Calculated ionisation energy, electron affinity, mean nearest-neighbour distance and band gap for films with (010) faces

Here we have 9 films with (010) faces, and for each one the ionisation energy, electron affinity, mean nearest-neighbour distance and band gap were calculated with LDA, using CP2K.

```
crystal           crystal structure                     film  ionisation energy (eV)  electron affinity (eV)  mean nearest-neighbour distance (Å)  band gap (eV)
AlB2N3(010)                      Cm                    6.6 Å                     5.3                     2.9                               1.5189            2.3
K3S2Cl3O7(010)                    –    8 Å, S at the surface                     6.1                     2.7                               1.7939            3.3
SnSiO4(010)                    Cmmm                    6.4 Å                     8.0                     6.2                               1.8266            1.8
CdSiN2(010)                  Pna2_1                   13.3 Å                     6.0                     4.4                               1.8329            1.6
Sc2Al4Ga3N9(010)                  –  14 Å, Sc at the surface                     3.6                     2.2                               1.9035            1.5
Y2Al4Ga3N9(010)                   –   14 Å, Y at the surface                     3.2                     2.1                               1.9197            1.2
TiSnO4(010)                    Cmmm                   10.0 Å                     7.5                     5.9                               1.9429            1.6
GeSnS2(010)                      Cm                    5.9 Å                     4.5                     4.0                               2.4043            0.5
ZnCdSe2(010)                 Pmc2_1                   14.4 Å                     5.6                     4.4                               2.4653            1.2
```

Looking across the table, a larger band gap tends to come with a smaller mean nearest-neighbour distance. Compare TiSnO4(010) with Sc2Al4Ga3N9(010). The band gap is larger for TiSnO4(010) (1.6 eV against 1.5 eV), but the mean nearest-neighbour distance of TiSnO4(010) is larger (1.9429 Å against 1.9035 Å). If you run down the column, K3S2Cl3O7(010) has the largest band gap at 3.3 eV, and GeSnS2(010) has the smallest at 0.5 eV.